For this table we calculated the band gap, ionisation energy and electron affinity of 9 films that contain selenium, using PBE+D3(BJ) as implemented in GPAW. The structures used here were relaxed beforehand with PBEsol.

```
crystal           crystal structure                    film  band gap (eV)  ionisation energy (eV)  electron affinity (eV)
Sb4Te5Se(010)                  C2/m                   4.2 Å           1.17                     4.5                   3.360
Cd4Se3S(10-10)                    –  15 Å, S at the surface           1.18                     5.8                   4.668
MgHg2SeS2(11-20)               P3m1                   8.4 Å           1.31                     5.7                   4.432
ZnHgSe2(11-20)                 P3m1                   8.3 Å           1.31                     5.6                   4.306
ZnCdSeS(11-20)                  R3m                  12.0 Å           1.53                     5.7                   4.118
GaAgTeSe(11-20)                P3m1                   3.8 Å           1.76                     5.7                   3.896
Cd2SeS(11-20)                   R3m                   4.2 Å           2.23                     5.8                   3.559
Zn3Se2S(100)                 Cmc2_1                   5.9 Å           2.58                     6.1                   3.491
MgSe(10-10)                wurtzite                  18.3 Å           2.62                     6.2                   3.586
```

There is a general trend in the table for the band gap to be larger where the ionisation energy is higher. An example that goes the other way: the ionisation energy of Cd4Se3S(10-10) (5.8 eV) is higher than that of ZnCdSeS(11-20) (5.7 eV), and still Cd4Se3S(10-10) has a smaller band gap, 1.18 eV compared with 1.53 eV. If you sort by band gap, MgSe(10-10) comes out on top with 2.62 eV, while Sb4Te5Se(010) sits at the bottom with 1.17 eV.